# Data set on point defects in crystals that contain tin: distance to the site's neighbours and change in volume per atom

This section reports the distance to the site's neighbours and change in volume per atom of 8 point defects in crystals that contain tin. The values were calculated with MACE, using MACE-MPA-0.

| crystal | crystal structure | defect | mean distance to neighbours (Å) | change in volume (%) |
|---|---|---|---|---|
| Si2Ge3Sn | Cm | 16.7% P | 2.4539 | −1.878 |
| SnPbSeS | R3m | 14.3% N | 2.8700 | −0.106 |
| SrSnCO | P3m1 | N-doped, cell of 36 atoms | 2.2984 | 0.303 |
| Si2Sn | P3m1 | 4.17% Al | 2.5928 | 0.499 |
| GeSn2C | Pmn2_1 | B-doped, cell of 32 atoms | 2.2955 | 0.510 |
| CaSc2SnO6 | R3 | Zr-doped, cell of 40 atoms | 2.1466 | 0.860 |
| Au5Sn | R32 | Lu-doped, cell of 24 atoms | 3.0188 | 1.585 |
| Si4GeSn2C5 | P3m1 | 25% Bi | 2.3109 | 15.603 |

Of the crystals listed, Si4GeSn2C5 with 25% Bi has the largest change in volume per atom, 15.603 %, and Si2Ge3Sn with 16.7% P has the smallest change in volume per atom, −1.878 %. Within this set, the change in volume per atom cannot be inferred from the distance to the site's neighbours in any clear way.